Volume per atom and density of crystals that contain aluminium

Calculations with PET-MAD-S 1.6 in UPET gave the volume per atom and density of 20 crystals that contain aluminium shown in the table. The mean atomic mass listed for each crystal follows directly from its formula.

```
crystal                    mean atomic mass (u)  volume per atom (Å³)  density (g/cm³)
YAlGa2N4 (R-3m)                              39                 10.36            6.239
ZnAl2O4 (I4/mmm)                             26                 10.37            4.194
AlBiO3 (cubic perovskite)                    57                 10.58            8.911
Sc3Al2InN6 (P4mm)                            32                 10.63            5.046
Al3Ga5N8 (Cm)                                34                 11.01            5.104
AlB2PN2 (Imm2)                               18                 12.82            2.322
Al3Cu2 (C2/m)                                42                 13.84            4.992
Al3Ga2InP2N4 (Cm)                            38                 14.36            4.366
AlBSbN (R3m)                                 43                 15.08            4.779
TiAl6W (Cmmm)                                49                 15.12            5.404
KAlO2 (Fd-3m)                                25                 15.89            2.563
Al2Ga4As3N3 (P3m1)                           50                 16.29            5.095
NbAl5 (P-3m1)                                38                 16.43            3.838
Al12SbAsP10 (Amm2)                           35                 21.36            2.689
AlGa2In2BAs6 (Cm)                            71                 22.75            5.209
GaAlAs2 (Ima2)                               62                 22.87            4.475
Al2SbP (R3m)                                 52                 24.80            3.460
Al5InSbAs5 (Pm)                              62                 24.82            4.160
Al4In6SbAs8P (P1)                            77                 26.42            4.868
Al2Ga2InSb5 (R3m)                            92                 30.35            5.017
```

Of all entries, Al2Ga2InSb5 has the largest volume per atom, at 30.35 Å³, and YAlGa2N4 the smallest, at 10.36 Å³. Crystals with a higher mean atomic mass tend to have a larger volume per atom. AlBiO3 and Al12SbAsP10 do not follow this tendency. The mean atomic mass of AlBiO3 is higher (57 u vs. 35 u), yet its volume per atom is smaller than that of Al12SbAsP10 (10.58 Å³ vs. 21.36 Å³). Likewise, YAlGa2N4 (mean atomic mass 39 u, volume per atom 10.36 Å³) and KAlO2 (mean atomic mass 25 u, volume per atom 15.89 Å³) do not follow the tendency: YAlGa2N4 has the higher mean atomic mass, but its volume per atom is smaller. Crystals that contain antimony (6 entries) have a mean volume per atom of 23.80 Å³, the others one of 14.52 Å³.